Here are the calculated outward shift of the neighbours and defect formation energy for 11 point defects in crystals that contain carbon, obtained with PBEsol in the unnamed plane-wave code.

```
crystal,crystal structure,defect,mean outward shift of neighbours (Å),defect formation energy (eV)
Nb2Si3C5,Imm2,"Si vacancy (site 1 of 2), cell of 29 atoms",0.33,3.27
TaSi3C4,Cm,"Si vacancy (site 1 of 3), cell of 23 atoms",0.16,2.10
TiC,R-3m,"C vacancy, +3% biaxial strain in the (111) plane, cell of 31 atoms",0.09,0.79
WMo2C3,P-6m2,"Mo vacancy, cell of 23 atoms",0.09,6.38
Zr2Ta5C7,C2/m,"C vacancy (site 1 of 4), cell of 27 atoms",0.08,0.76
Hf2Ta3C5,Immm,"Hf vacancy, cell of 29 atoms",0.05,6.62
Hf2Ta3NbC6,Pm,"Hf vacancy (site 2 of 2), cell of 23 atoms",0.05,6.63
Zr2InC,P6_3/mmc,"In vacancy, cell of 31 atoms",0.00,2.75
NbW2Mo2C5,P3m1,"W-on-Nb antisite, cell of 40 atoms",-0.03,-0.01
HfSiC2,Cmc2_1,"C vacancy (next to 3 Hf and 1 Si), +1.5% biaxial strain in the (10-10) plane, cell of 31 atoms",-0.13,1.25
Si4SnC5,R3m,"C-on-Si antisite (site 4 of 4), cell of 30 atoms",-0.23,4.07
```

I see no clear link between the defect formation energy and the outward shift of the neighbours here.